None of the numbers in this table were measured. They are the change in volume per atom and density of states near the Fermi level of 10 point defects in crystals that contain nitrogen, computed with PBEsol in the unnamed code.

```
crystal  crystal structure                                              defect  change in volume (%)  DOS within 0.4 eV of the Fermi level (states/eV per atom)
TiN              rock salt                          Gd-doped, cell of 32 atoms                 3.500                                                       0.39
VMoN2                P-6m2                          Sb-doped, cell of 36 atoms                 3.426                                                       0.48
MoN               P6_3/mmc                          Ce-doped, cell of 32 atoms                 2.928                                                       0.42
HfN              rock salt                          Ce-doped, cell of 32 atoms                 2.086                                                       0.34
ZrTiN2                  C2                          Sn-doped, cell of 32 atoms                 2.043                                                       0.40
NbN                WC type                          Sb-doped, cell of 36 atoms                 1.307                                                       0.10
Hf2TiN3             P2_1/m                           O-doped, cell of 24 atoms                 0.128                                                       0.36
Al3AsN2              I-4m2  11.1% Se, −0.75% biaxial strain in the (001) plane                 0.043                                                       0.14
ZrN              rock salt                                             3.7% Ru                -0.667                                                       0.34
ZrHfN2               P-6m2                          Mo-doped, cell of 36 atoms                -1.051                                                       0.27
```

As a rule of thumb, the change in volume per atom follows the density of states near the Fermi level here. A crystal whose density of states near the Fermi level is higher mostly has a change in volume per atom that is larger. One exception is ZrN with 3.7% Ru. Its density of states near the Fermi level of 0.34 states/eV per atom is higher than the 0.10 states/eV per atom of Sb-doped NbN, but its change in volume per atom, at -0.667 %, is smaller than that of Sb-doped NbN, at 1.307 %. The tendency does not hold for Ce-doped MoN and Gd-doped TiN either. Here Ce-doped MoN is the crystal with the higher density of states near the Fermi level, 0.42 states/eV per atom as opposed to 0.39 states/eV per atom, while its change in volume per atom (2.928 %) is smaller than that of Gd-doped TiN (3.500 %). Of all the crystals in the table, Sb-doped VMoN2 has the highest density of states near the Fermi level, at 0.48 states/eV per atom, and Sb-doped NbN has the lowest, at 0.10 states/eV per atom.